Here are 6 crystals with the wurtzite structure that contain sulfur. We calculated their lattice parameter c, volume per atom and shear modulus with PET-MAD-S 1.6, using UPET 0.3.1.

```
crystal  c (Å)  volume per atom (Å³)  shear modulus (GPa)
HfS      8.145                 20.26                31.19
ZnS      6.243                 19.61                33.11
MgS      6.469                 22.71                19.70
BeS      5.651                 14.47                64.28
HgS      6.856                 26.16                12.83
CdS      6.737                 25.35                14.89
```

The ranking by the shear modulus is the ranking by the volume per atom turned upside down. No exceptions. Take ZnS 19.61 Å³, CdS 25.35 Å³, HgS 26.16 Å³. One element swaps for the next one down the group. The volume per atom rises each time. Which crystal has the largest volume per atom? That's HgS, at 26.16 Å³. The smallest belongs to BeS, at 14.47 Å³.